We calculated defect formation energy, outward shift of the neighbours and gap between filled and empty levels for 7 point defects in crystals that contain magnesium. The method was PBEsol. The program was VASP 6.6.1. The results are listed below.

```
crystal     crystal structure                                                             defect  defect formation energy (eV)  mean outward shift of neighbours (Å)  gap between filled and empty levels (eV)
MgZn4O5                    Cm                         Zn vacancy (site 1 of 4), cell of 29 atoms                          5.67                                   0.2                                     0.000
MgZnHg3Te5               Imm2                  Zn-on-Hg antisite (site 3 of 3), cell of 30 atoms                         -0.49                                  -0.2                                     0.163
KNaMg2As2                P4mm                                Na-on-Mg antisite, cell of 24 atoms                          1.51                                   0.1                                     0.000
Li6MgCl8                Fm-3m                         Cl vacancy (5-fold site), cell of 29 atoms                          4.49                                   0.0                                     0.460
Mg3ZnO4                  R-3m                  Zn-on-Mg antisite (site 2 of 2), cell of 32 atoms                          2.84                                   0.0                                     3.084
MgSc2Se4               spinel                                       Sc vacancy, cell of 27 atoms                          6.66                                   0.1                                     0.000
Li2MgSi                 P-43m  Si-on-Mg antisite (next to 8 Li, 2 Mg and 4 Si), cell of 32 atoms                          1.34                                  -0.1                                     0.000
```

The defect formation energy ranges from -0.49 eV for the Zn-on-Hg antisite in MgZnHg3Te5 to 6.66 eV for the Sc vacancy in MgSc2Se4. The outward shifts of the neighbours mostly follow the defect formation energies. A crystal with a higher defect formation energy usually has a larger outward shift of the neighbours. The Cl vacancy in Li6MgCl8 and the Na-on-Mg antisite in KNaMg2As2 are one exception to this. The defect formation energy of the Cl vacancy in Li6MgCl8 is higher (4.49 eV against 1.51 eV). Its outward shift of the neighbours is smaller (0.0 Å against 0.1 Å). Defect energies use the pure elements as the reference for exchanged atoms. Every defect is neutral.